## Table of mean nearest-neighbour distance and density for crystals of three elements

For 8 crystals of three elements the mean nearest-neighbour distance and density were computed with r2SCAN+D3(BJ), using VASP, and the results are listed below. The mean atomic mass is listed for reference. It is fixed by the formula rather than computed.

\begin{tabular}{lrrr}
\hline
crystal & mean nearest-neighbour distance (Å) & density (g/cm³) & mean atomic mass (u) \\
\hline
W4Te3Se5 (P3m1) & 2.58 & 9.4 & 126 \\
Hg4Se3S (Cc) & 2.47 & 8.4 & 134 \\
Mo2Te3Se (P2\_1/m) & 2.67 & 7.3 & 109 \\
Pt2SnS6 (C2/m) & 2.40 & 6.2 & 78 \\
CdH2O2 (P-3m1) & 1.24 & 5.0 & 29 \\
MgGeAs2 (I-42d) & 2.47 & 4.2 & 62 \\
ZrSnS4 (C2/m) & 2.55 & 4.1 & 56 \\
AlB7As8 (Pmm2) & 1.96 & 3.8 & 44 \\
\hline
\end{tabular}

If you compare densities and mean atomic masses, the crystals with the higher densities mostly also have the higher mean atomic masses. CdH2O2 goes against this. Its density is higher than that of ZrSnS4 (5.0 g/cm³ against 4.1 g/cm³), yet its mean atomic mass is lower (29 u against 56 u). The volume per atom explains why ZrSnS4 is less dense than CdH2O2 despite its heavier atoms. In ZrSnS4 it is 23.1 Å³, in CdH2O2 it is 9.8 Å³, and density is mean atomic mass divided by that volume. Among the crystals, 3 contain selenium. Their average density is 8.4 g/cm³, against 4.7 g/cm³ for the rest of the table.